### Calculated surface energy and mean nearest-neighbour distance for films with (100) faces

In this example, UPET 0.3.1 and PET-MAD-S 1.6 were used to calculate the surface energy and mean nearest-neighbour distance for 16 films with (100) faces, and the results are collected in the table below.

\begin{tabular}{lrrrr}
\hline
crystal & crystal structure & film & surface energy (J/m²) & mean nearest-neighbour distance (Å) \\
\hline
Cs2PdI6(100) & I4/mmm & 4.6 Å & 0.137 & 2.97 \\
Zn5Te2Se3(100) & Imm2 & 4.1 Å & 0.320 & 2.42 \\
K2S3(100) & Cmc2\_1 & 3.7 Å & 0.332 & 2.45 \\
PbBrF(100) & P4/nmm & 10.4 Å & 0.339 & 2.61 \\
Ga3Sb2As(100) & Imm2 & 4.3 Å & 0.490 & 2.49 \\
Ga2InSb3(100) & I-4m2 & 8.8 Å & 0.508 & 2.68 \\
InAu3(100) & Pmmn & 7.1 Å & 0.733 & 2.94 \\
Al2AsP(100) & P-4m2 & 9.9 Å & 0.917 & 2.38 \\
InPd2As(100) & Pmn2\_1 & 5.3 Å & 1.082 & 2.53 \\
NaLaTi2O6(100) & I-42m & 8.2 Å & 1.198 & 1.98 \\
Ta5VC6(100) & C2/m & 19.8 Å & 1.285 & 2.14 \\
ZrGa3(100) & I4/mmm & 4.0 Å & 1.357 & 2.59 \\
Zr3Ga2(100) & P4/mbm & 7.3 Å & 2.100 & 2.74 \\
TaAl3(100) & I4/mmm & 7.7 Å & 2.196 & 2.70 \\
SiGeO4(100) & Pmn2\_1 & 8.4 Å & 2.289 & 1.75 \\
RhIr3(100) & I4/mmm & 5.7 Å & 2.910 & 2.63 \\
\hline
\end{tabular}

Among these crystals, Cs2PdI6(100) has the largest mean nearest-neighbour distance (2.97 Å). The smallest value, 1.75 Å, is found for SiGeO4(100). In this set of crystals, the mean nearest-neighbour distance does not tell us much about the surface energy. The two show no clear connection.